This table lists the mean nearest-neighbour distance, birefringence, Debye temperature and shear modulus of 10 crystals of four elements, calculated with PBEsol in VASP.

```
crystal             mean nearest-neighbour distance (Å)  birefringence, extraordinary less ordinary index  elastic Debye temperature (K)  shear modulus (GPa)
Ca2TaAlO6 (P4/mmm)                               2.0338                                            −0.026                         648.64                108.5
Y4HfTi3O14 (R-3m)                                2.0231                                            −0.081                         618.48                104.0
ScAl2Ga3N6 (P-4m2)                               1.9390                                             0.004                         601.61                 78.4
MgHfB2O6 (R-3)                                   1.5269                                            −0.133                         600.80                 82.0
Mg3ZnSi2O8 (P-3m1)                               1.7737                                            −0.031                         580.09                 53.0
Ba2TiSnO6 (Fm-3m)                                2.1598                                             0.000                         546.50                103.5
BaCaHf2O6 (P4/mmm)                               2.2217                                             0.002                         489.57                 95.2
Li2TiWO6 (R3)                                    1.8950                                            −0.451                         437.34                 45.0
Li4Zn4As3P (P-43m)                               2.5008                                             0.000                         411.87                 46.5
BaTaSbO6 (P312)                                  2.0793                                            −0.249                         331.56                 39.0
```

The shear modulus ranges from 39.0 GPa for BaTaSbO6 to 108.5 GPa for Ca2TaAlO6. Crystals with a higher Debye temperature tend to have a higher shear modulus as well, although the relation is not strict. One case that departs from this is ScAl2Ga3N6, whose Debye temperature of 601.61 K exceeds the 546.50 K of Ba2TiSnO6, while its shear modulus of 78.4 GPa is lower than the 103.5 GPa of Ba2TiSnO6.